**Calculated density, mean nearest-neighbour distance and density of states near the Fermi level for crystals of space group R-3m**

For 10 crystals of space group R-3m, the table gives the density, mean nearest-neighbour distance and density of states near the Fermi level as calculated with PBEsol in VASP. The mean atomic mass is not a calculated result but follows from the formula.

```
crystal	density (g/cm³)	mean nearest-neighbour distance (Å)	DOS within 0.2 eV of the Fermi level (states/eV per atom)	mean atomic mass (u)
Zr2Hf3	11.1	2.9740	1.710	143.58
FeCo2Ni4	9.3	2.4433	1.093	58.35
MgCuO2	5.3	2.0973	0.774	29.96
TiCdBi2	9.6	2.9390	0.721	144.56
AlCoAg2	8.4	2.7232	0.720	75.41
TlAgSe2	8.7	2.7762	0.635	117.55
Ti2AlN	4.4	2.2567	0.460	34.18
HfSnSe4	7.1	2.7602	0.350	102.18
Ag2Bi	10.9	2.8788	0.311	141.57
CsTlH2	6.6	2.7022	0.182	84.83
```

Of all entries, Zr2Hf3 has the highest density (11.1 g/cm³) and Ti2AlN the lowest density (4.4 g/cm³). On the whole, the density is higher where the mean nearest-neighbour distance is larger. Not all crystals follow this. HfSnSe4 has a larger mean nearest-neighbour distance than FeCo2Ni4 (2.7602 Å against 2.4433 Å) but a lower density (7.1 g/cm³ against 9.3 g/cm³).